The work function and surface energy of films with (11-20) faces

This table gives the work function and surface energy for 16 films with (11-20) faces. The values come from calculations with PBE, done in VASP 6.6.1.

\begin{tabular}{lrrrr}
\hline
crystal & crystal structure & film & work function (eV) & surface energy (J/m²) \\
\hline
Cu2Pt(11-20) & P-3m1 & 4.0 Å & 4.844 & 1.758 \\
Nb3CN2(11-20) & P-6m2 & 4.5 Å & 3.831 & 2.768 \\
SnPbBi2(11-20) & P3m1 & 10.1 Å & 4.023 & 0.286 \\
TaInS2(11-20) & P-6m2 & 6.7 Å & 4.228 & 1.008 \\
GeSiC2(11-20) & R3m & 4.8 Å & 4.943 & 1.718 \\
FeNi(11-20) & WC type & 5.0 Å & 4.260 & 2.181 \\
BaCaGa4P4(11-20) & P-3m1 & 5.9 Å & 3.895 & 0.746 \\
VWCN(11-20) & R3m & 4.6 Å & 4.552 & 2.351 \\
TaSiC2(11-20) & P3m1 & 9.7 Å & 3.986 & 1.817 \\
In4AuIr(11-20) & R-3m & 6.9 Å & 4.273 & 0.727 \\
TiTaC2(11-20) & R-3m & 7.8 Å & 3.939 & 3.464 \\
GaCuTe2(11-20) & R-3m & 8.1 Å & 4.763 & 0.297 \\
TiMoHN(11-20) & R3m & 4.4 Å & 3.402 & 2.220 \\
Ti(11-20) & hcp & 7.3 Å & 3.203 & 1.883 \\
Mg3SeO2(11-20) & P-3m1 & 9.9 Å & 3.979 & 0.357 \\
NbMo2CN2(11-20) & P3m1 & 8.8 Å & 4.277 & 2.506 \\
\hline
\end{tabular}

Knowing the work function of a crystal here says little about its surface energy. BaCaGa4P4(11-20) and TiTaC2(11-20) have nearly the same work function, 3.895 eV and 3.939 eV. Their surface energy differs clearly, 0.746 J/m² against 3.464 J/m².